Quantum ESPRESSO was used to calculate the volume per atom and density of 12 crystals of space group P-62m with PBEsol, and the results were entered in the table. The mean atomic mass came from the formula alone and needed no calculation.

```json
[
  {"crystal": "Pt2Ge", "volume per atom (Å³)": 15.143, "mean atomic mass (u)": 154.26, "density (g/cm³)": 16.917},
  {"crystal": "LaMgTl", "volume per atom (Å³)": 27.636, "mean atomic mass (u)": 122.53, "density (g/cm³)": 7.362},
  {"crystal": "HfRhSi", "volume per atom (Å³)": 15.383, "mean atomic mass (u)": 103.16, "density (g/cm³)": 11.135},
  {"crystal": "Pd2Ge", "volume per atom (Å³)": 14.751, "mean atomic mass (u)": 95.16, "density (g/cm³)": 10.712},
  {"crystal": "TiTaWN3", "volume per atom (Å³)": 10.571, "mean atomic mass (u)": 75.78, "density (g/cm³)": 11.904},
  {"crystal": "Zr2P", "volume per atom (Å³)": 18.080, "mean atomic mass (u)": 71.14, "density (g/cm³)": 6.534},
  {"crystal": "Ni2Ge", "volume per atom (Å³)": 11.529, "mean atomic mass (u)": 63.34, "density (g/cm³)": 9.123},
  {"crystal": "Sc3Se3N", "volume per atom (Å³)": 19.391, "mean atomic mass (u)": 55.11, "density (g/cm³)": 4.720},
  {"crystal": "Ni2P", "volume per atom (Å³)": 10.765, "mean atomic mass (u)": 49.45, "density (g/cm³)": 7.628},
  {"crystal": "Ni6Si2B", "volume per atom (Å³)": 9.964, "mean atomic mass (u)": 46.57, "density (g/cm³)": 7.762},
  {"crystal": "Ni6BC2", "volume per atom (Å³)": 8.488, "mean atomic mass (u)": 43.00, "density (g/cm³)": 8.412},
  {"crystal": "VN", "volume per atom (Å³)": 9.029, "mean atomic mass (u)": 32.47, "density (g/cm³)": 5.973}
]
```

The volume per atom ranged from 8.488 Å³ for Ni6BC2 to 27.636 Å³ for LaMgTl. Crystals with a higher mean atomic mass tended to have a larger volume per atom as well. The tendency did not hold for Pd2Ge and Sc3Se3N. With a higher mean atomic mass (95.16 u against 55.11 u), Pd2Ge nevertheless had the smaller volume per atom of the two (14.751 Å³ against 19.391 Å³). Another exception was found for Pt2Ge and Zr2P. Although Pt2Ge had the higher mean atomic mass, at 154.26 u compared with 71.14 u for Zr2P, its volume per atom (15.143 Å³) was smaller than that of Zr2P (18.080 Å³). Where a single element was replaced by the one below it in its group, the volume per atom increased each time (Ni2Ge 11.529 Å³, Pd2Ge 14.751 Å³, Pt2Ge 15.143 Å³). Taken separately, the 4 crystals that contain nickel averaged 10.187 Å³ in volume per atom, while the others averaged 16.248 Å³.